Below are basal-plane Drude plasma energy, c-axis product of resistivity and mean free path and basal-plane phonon-limited resistivity at 300 K for 10 crystals of space group P4/mmm that contain platinum. All numbers come from our own PBEsol calculations in the unnamed code.

<table>
<tr><th>crystal</th><th>basal-plane Drude plasma energy (eV)</th><th>c-axis product of resistivity and mean free path (×10⁻¹⁶ Ω m²)</th><th>basal-plane phonon-limited resistivity at 300 K (μΩ cm)</th></tr>
<tr><td>Al2PtRu</td><td>4.7</td><td>17.9</td><td>3</td></tr>
<tr><td>AlCuPt2</td><td>3.7</td><td>16.6</td><td>12</td></tr>
<tr><td>MgNbPt2</td><td>5.5</td><td>12.4</td><td>10</td></tr>
<tr><td>MgTaPt2</td><td>5.6</td><td>11.1</td><td>10</td></tr>
<tr><td>CdPt</td><td>6.6</td><td>8.9</td><td>4</td></tr>
<tr><td>Al2NiPt</td><td>7.1</td><td>8.6</td><td>12</td></tr>
<tr><td>ZnPt</td><td>6.7</td><td>7.9</td><td>4</td></tr>
<tr><td>Pt3Ru</td><td>7.6</td><td>7.7</td><td>8</td></tr>
<tr><td>CuPt3</td><td>7.5</td><td>6.1</td><td>10</td></tr>
<tr><td>PdPt</td><td>7.9</td><td>4.2</td><td>8</td></tr>
</table>

PdPt has the highest basal-plane Drude plasma energy in the table, at 7.9 eV, and AlCuPt2 the lowest, at 3.7 eV. The basal-plane Drude plasma energy and the c-axis product of resistivity and mean free path tend to move in opposite directions: a higher basal-plane Drude plasma energy usually comes with a smaller c-axis product of resistivity and mean free path. Not every pair follows the pattern. For Al2PtRu and AlCuPt2, the basal-plane Drude plasma energies are 4.7 eV and 3.7 eV, so Al2PtRu has the higher basal-plane Drude plasma energy, yet the c-axis products of resistivity and mean free path are 17.9 ×10⁻¹⁶ Ω m² and 16.6 ×10⁻¹⁶ Ω m², and the c-axis product of resistivity and mean free path of Al2PtRu is the larger one. The 3 crystals that contain aluminium have a mean basal-plane Drude plasma energy of 5.2 eV. The others average 6.8 eV.